This table reports calculated electron affinity, band gap and ionisation energy for 6 films with (10-10) faces. The calculations used PBE+D4 in CP2K. The crystal structures had been relaxed beforehand with PBEsol.

| crystal | crystal structure | film | electron affinity (eV) | band gap (eV) | ionisation energy (eV) |
|---|---|---|---|---|---|
| ZnTe(10-10) | wurtzite | 3.7 Å | 3.0 | 2.256 | 5.29 |
| BP(10-10) | wurtzite | 13.8 Å | 4.5 | 0.544 | 5.04 |
| GaN(10-10) | wurtzite | 8.3 Å | 4.0 | 1.662 | 5.64 |
| ZnO(10-10) | wurtzite | 8.4 Å | 4.8 | 1.084 | 5.85 |
| SiC(10-10) | P6_3mc | 8.0 Å, H-capped | 2.0 | 2.981 | 5.03 |
| ZnS(10-10) | P6_3mc | 7.6 Å | 4.1 | 1.002 | 5.06 |

SiC(10-10) has the largest band gap in the table (2.981 eV), and BP(10-10) the smallest band gap (0.544 eV). The data show a tendency for the band gap to be smaller in crystals whose electron affinity is larger. ZnO(10-10) and BP(10-10) run counter to this trend. The electron affinity is 4.8 eV for ZnO(10-10) and 4.5 eV for BP(10-10), whereas the band gap is 1.084 eV and 0.544 eV, so that the band gap of ZnO(10-10) is larger despite its larger electron affinity.